# Fermi velocity, density and mean nearest-neighbour distance computed for a set of crystals that contain palladium

This table gives computed Fermi velocity, density and mean nearest-neighbour distance for 9 crystals that contain palladium. The calculations used r2SCAN as implemented in VASP. We list the mean atomic mass for reference. It derives from the formula, not from the calculations.

```
crystal                mean atomic mass (u)  mean Fermi velocity (×10⁵ m/s)  density (g/cm³)  mean nearest-neighbour distance (Å)
NiPd (WC type)                           83                             2.4            10.46                               2.5954
HfPd3 (Cu3Au type)                      124                             3.7            13.12                               2.8133
NiPd (R-3m)                              83                             5.0            10.41                               2.6199
InNiCuPd (Pmmm)                          86                             5.1            10.06                               2.6622
YCdPd (half-Heusler)                    103                             5.5             7.01                               2.8713
PdTe (wurtzite)                         117                             5.6             7.39                               2.5938
PdO (rock salt)                          61                             6.6             8.97                               2.2458
NiPdSi (half-Heusler)                    64                             7.4             7.50                               2.4036
PdSb (NiAs type)                        114                             8.0             9.19                               2.7593
```

In most cases, the crystals with a higher Fermi velocity have a lower density. The trend does not hold for PdSb and YCdPd. PdSb has a Fermi velocity of 8.0 ×10⁵ m/s, which is higher than the 5.5 ×10⁵ m/s of YCdPd. Its density of 9.19 g/cm³ is still higher than the 7.01 g/cm³ of YCdPd. Among these crystals, the Fermi velocity is highest for PdSb (8.0 ×10⁵ m/s). It is lowest for NiPd (WC type) (2.4 ×10⁵ m/s).